**Data brief on crystals that contain sulfur: minimum optical phonon frequency, volume per atom and maximum zone-centre phonon frequency without LO shift**

Below are the minimum optical phonon frequency, volume per atom and maximum zone-centre phonon frequency without LO shift of 16 crystals that contain sulfur, each calculated with PET-OMat-S using UPET 0.3.1.

\begin{tabular}{lrrrr}
\hline
crystal & structure & min. optical phonon at Γ (cm⁻¹) & volume per atom (Å³) & max. phonon at Γ, no LO shift (cm⁻¹) \\
\hline
Pb4TeSe2S & R3m & 18.4 & 30.5 & 187 \\
HgSnS2 & P-4m2 & 16.4 & 30.7 & 208 \\
Hg2SeS & R3m & 23.9 & 28.9 & 225 \\
BaLa3P3S & P-6m2 & 34.8 & 33.5 & 257 \\
CdHg5S6 & Pm & 25.0 & 26.8 & 268 \\
ZnCd2Hg2S5 & Imm2 & 24.4 & 25.2 & 276 \\
ZnCd5Se4S2 & P3m1 & 23.9 & 27.6 & 277 \\
Ga2In6Te7S & Amm2 & -28.1 & 31.8 & 277 \\
Zn5HgS6 & Pm & 32.1 & 21.2 & 326 \\
ZnCr2S4 & spinel & 114.7 & 18.1 & 368 \\
PtSO & P4/nmm & -334.5 & 12.9 & 389 \\
AlHgSbS & R3m & 27.2 & 28.7 & 409 \\
RbLiS2 & P3m1 & -146.7 & 27.5 & 458 \\
Li2Cu2WS4 & I-42m & 67.4 & 18.4 & 470 \\
Cu3CS & Amm2 & 60.8 & 12.2 & 572 \\
Na6HS2Cl & C2 & -64.0 & 26.2 & 844 \\
\hline
\end{tabular}

I find the largest volume per atom for BaLa3P3S (33.5 Å³) and the smallest for Cu3CS (12.2 Å³). Where the maximum zone-centre phonon frequency without LO shift is higher, the volume per atom is usually smaller. I note an exception in AlHgSbS and ZnCd2Hg2S5. The maximum zone-centre phonon frequency without LO shift is 409 cm⁻¹ for AlHgSbS and 276 cm⁻¹ for ZnCd2Hg2S5, and the volume per atom is 28.7 Å³ and 25.2 Å³, so the volume per atom of AlHgSbS is larger. The tendency also fails for Na6HS2Cl and PtSO. I get 844 cm⁻¹ and 389 cm⁻¹ for the maximum zone-centre phonon frequency without LO shift, so Na6HS2Cl has the higher maximum zone-centre phonon frequency without LO shift, but I get 26.2 Å³ and 12.9 Å³ for the volume per atom, so its volume per atom is larger. Reading the table: frequencies below zero stand for imaginary modes, and a structure with such a mode is not stable in this form.